Listed: 9 crystals that contain gallium, with their effective electron mass and minimum direct gap from optB88-vdW calculations in CP2K. The geometries used here come from a relaxation with r2SCAN. The column of mean atomic mass is derived from the formula alone.

| crystal | structure | electron mass (mₑ) | mean atomic mass (u) | minimum direct gap (eV) |
|---|---|---|---|---|
| ScGaSiGeO7 | P1 | 0.46 | 30 | 4.0 |
| Ga2InP3 | P3m1 | 0.08 | 58 | 0.8 |
| AlGa5As4P2 | Pmm2 | 0.06 | 61 | 1.0 |
| Ga3In2P5 | R3m | 0.08 | 59 | 0.7 |
| ScGaIn4N6 | Cm | 0.14 | 55 | 0.9 |
| Al5GaAs6 | Cm | 0.12 | 55 | 1.5 |
| YGaIn4N6 | Cm | 0.10 | 58 | 0.7 |
| Al2GaIn3N6 | P3m1 | 0.10 | 46 | 0.3 |
| Al5GaSb6 | Cm | 0.10 | 78 | 0.9 |

Crystals with a higher mean atomic mass mostly have a smaller effective electron mass. Al5GaSb6 and Ga2InP3 go against this. Al5GaSb6 has the higher mean atomic mass (78 u against 58 u), yet its effective electron mass is larger: 0.10 mₑ against 0.08 mₑ. The effective electron mass is largest for ScGaSiGeO7 (0.46 mₑ) and smallest for AlGa5As4P2 (0.06 mₑ).